Maximum zone-centre phonon frequency without LO shift and minimum optical phonon frequency of elemental crystals

Logged here are 8 elemental crystals with their maximum zone-centre phonon frequency without LO shift and minimum optical phonon frequency, computed at the r2SCAN+D3(BJ) level using GPAW.

```
crystal,"max. phonon at Γ, no LO shift (cm⁻¹)",min. optical phonon at Γ (cm⁻¹)
S (P3_221),483,123
S (P3_121),483,123
As (R-3m),260,188
Se (P3_121),232,110
Te (P3_121),137,89
Te (P3_221),137,89
Cd (hcp),94,39
Tl (hcp),90,33
```

The highest minimum optical phonon frequency in the table belongs to As (188 cm⁻¹), and the lowest to Tl (33 cm⁻¹). Taken across the table, the crystals with the higher maximum zone-centre phonon frequency without LO shift mostly show the higher minimum optical phonon frequency too. S (P3_221) goes against this: its maximum zone-centre phonon frequency without LO shift is higher than that of As (483 cm⁻¹ against 260 cm⁻¹), yet its minimum optical phonon frequency is lower (123 cm⁻¹ against 188 cm⁻¹).